Calculated density of states near the Fermi level and outward shift of the neighbours of 13 point defects in crystals that contain germanium (PBEsol, the unnamed code).

```
crystal    crystal structure                                                                         defect  DOS within 0.4 eV of the Fermi level (states/eV per atom)  mean outward shift of neighbours (Å)
Ti4Si3Ge                P2/m                              Ti-on-Si antisite (site 2 of 3), cell of 32 atoms                                                      0.688                                   0.0
CoIrSiGe                P2_1                                            Ir-on-Co antisite, cell of 32 atoms                                                      0.401                                   0.0
Si2Ge3Sn                P3m1                                            Ge-on-Sn antisite, cell of 24 atoms                                                      0.082                                  −0.1
WSiGe                   C2/m                                            Si-on-Ge antisite, cell of 36 atoms                                                      0.195                                   0.0
SiGeSn2                 P3m1                                     Sn vacancy (site 3 of 4), cell of 31 atoms                                                      0.286                                  −0.5
Si2GeC                 P-4m2                                             Si-on-C antisite, cell of 32 atoms                                                      0.181                                   0.3
SrNi2Ge             P6_3/mmc                                                   Ni vacancy, cell of 31 atoms                                                      0.612                                   0.0
Si2Ge9C                 P3m1                                     Ge vacancy (site 7 of 9), cell of 47 atoms                                                      0.140                                   0.0
PdPtGe2                 P2_1                                            Pt-on-Pd antisite, cell of 32 atoms                                                      0.326                                   0.0
VW4Si7Ge3                 Cm                                     Si vacancy (site 6 of 7), cell of 29 atoms                                                      0.371                                   0.0
Si5Ge5Pb2               P3m1                                     Si vacancy (site 3 of 5), cell of 35 atoms                                                      0.242                                  −0.4
GeSb2Se4                R-3m  Ge-on-Sb antisite, +1.5% biaxial strain in the (0001) plane, cell of 28 atoms                                                      0.346                                  −0.2
SiGe                    C2/c                                            Ge-on-Si antisite, cell of 32 atoms                                                      0.191                                   0.0
```

Across the table, density of states near the Fermi level and outward shift of the neighbours vary without a clear relation. The Ti-on-Si antisite in Ti4Si3Ge has the highest density of states near the Fermi level (0.688 states/eV per atom), the Ge-on-Sn antisite in Si2Ge3Sn the lowest density of states near the Fermi level (0.082 states/eV per atom).